This entry covers 18 crystals that contain aluminium. Their volume per atom and minimum direct gap come from PBEsol calculations run in VASP. Keep in mind that the mean atomic mass comes straight from the formula, not from the calculations.

| crystal | structure | volume per atom (Å³) | minimum direct gap (eV) | mean atomic mass (u) |
|---|---|---|---|---|
| AlGa3Ag4Te8 | C2 | 29.848 | 0.419 | 105.5 |
| Cs2AlAgCl6 | Fm-3m | 25.711 | 2.056 | 61.3 |
| Al2Ga3Sb3P2 | Imm2 | 25.102 | 0.292 | 69.0 |
| Cs3AlO3 | P2_1/c | 23.144 | 2.533 | 67.7 |
| Al5Ga3As8 | P1 | 22.844 | 1.216 | 59.0 |
| Al5SbP4 | I-4 | 21.951 | 1.552 | 38.1 |
| MgAl2S4 | Pnma | 18.948 | 2.957 | 29.5 |
| La2ScAlO6 | P-6m2 | 14.083 | 3.328 | 44.6 |
| ScAl3In4N8 | Pm | 13.364 | 1.014 | 43.6 |
| SrAl4O7 | C2/c | 13.130 | 3.795 | 25.6 |
| Al2GaInN4 | P-42m | 11.825 | 1.890 | 36.8 |
| Sr2TaAlO6 | C2/m | 11.764 | 3.587 | 47.9 |
| Al3BiO6 | Cm | 11.447 | 0.449 | 38.6 |
| TaAlGe2O6 | Fm-3m | 11.211 | 1.993 | 44.9 |
| Mg2Sc2AlGaO8 | Pm | 10.999 | 3.676 | 25.9 |
| Sc2Al2InN5 | Immm | 10.475 | 1.520 | 32.9 |
| AlSbO4 | P-42_1m | 10.428 | 2.322 | 35.5 |
| AlPN2 | R3m | 10.302 | 1.456 | 21.5 |

As a rule, the mean atomic mass and the volume per atom go up together here, though not in every case. It does not hold for TaAlGe2O6 and MgAl2S4. Here the crystal with the higher mean atomic mass, TaAlGe2O6 (44.9 u against 29.5 u), is also the one whose volume per atom is smaller (11.211 Å³ against 18.948 Å³). The volume per atom ranges from 10.302 Å³ for AlPN2 up to 29.848 Å³ for AlGa3Ag4Te8.